Listing of lattice parameter a and band gap for crystals of space group P4mm that contain oxygen

All values below come from vdW-DF-cx calculations in SIESTA and give the lattice parameter a and band gap of 18 crystals of space group P4mm that contain oxygen. Calculations like these leave open whether each crystal can actually be made. Some are purely hypothetical.

```
crystal      a (Å)  band gap (eV)
CuSnO2       3.886           0.00
Zn2Cd3Sn3O8  4.016           0.00
BaCaNb2O6    5.734           0.00
CuSn3O4      3.871           0.00
BaCaSn2O6    5.822           0.55
GeSnO2       3.753           0.60
SnPbO3       4.107           0.70
GePbO2       3.814           0.89
KNbO3        3.987           1.42
CsNbO3       3.853           1.47
MgGeO2       3.808           1.48
MgPbO2       4.054           1.56
PbTiO3       3.917           1.72
LiNbO3       3.905           1.73
BaTiO3       3.981           1.79
HfPbO3       4.123           2.30
ZrTiPb2O6    5.675           2.51
BaCaHf2O6    5.831           3.45
```

The lattice parameter a and the band gap show no clear relation here.